### Gap between filled and empty levels and maximum atomic spin moment: values for point defects in crystals that contain tellurium

The following entries cover 6 point defects in crystals that contain tellurium. Their gap between filled and empty levels and maximum atomic spin moment are calculated values, obtained with HSE06 in VASP. All structures used here had first been relaxed with LDA.

```
crystal     crystal structure                                                               defect  gap between filled and empty levels (eV)  max. spin moment of an atom (μB)
Mg3MnTe4                P-4m2                                    Mn interstitial, cell of 33 atoms                                     1.050                              4.37
Al2CdTe4                  I-4                                           Sb-doped, cell of 35 atoms                                     0.753                              0.22
Cd2TeSe                  P3m1                                           Bi-doped, cell of 36 atoms                                     0.239                              0.26
Sb2TeSe2                    –                                                      12.5% Si, sheet                                     0.230                              0.17
TaAu3Te2S2               Cmm2  Br-doped, −0.8% biaxial strain in the (010) plane, cell of 32 atoms                                     0.021                              0.18
BaTe                rock salt                                         Te vacancy, cell of 31 atoms                                     0.000                              0.04
```

Crystals with a larger maximum atomic spin moment tend to have a larger gap between filled and empty levels as well, although the relation is not strict. The tendency does not hold for Bi-doped Cd2TeSe and Sb-doped Al2CdTe4. With a maximum atomic spin moment of 0.26 μB, Bi-doped Cd2TeSe exceeds Sb-doped Al2CdTe4 (0.22 μB), while its gap between filled and empty levels of 0.239 eV is smaller than the 0.753 eV of Sb-doped Al2CdTe4. At one end of the range stands the Mn interstitial in Mg3MnTe4, with a gap between filled and empty levels of 1.050 eV. At the other stands the Te vacancy in BaTe, with 0.000 eV.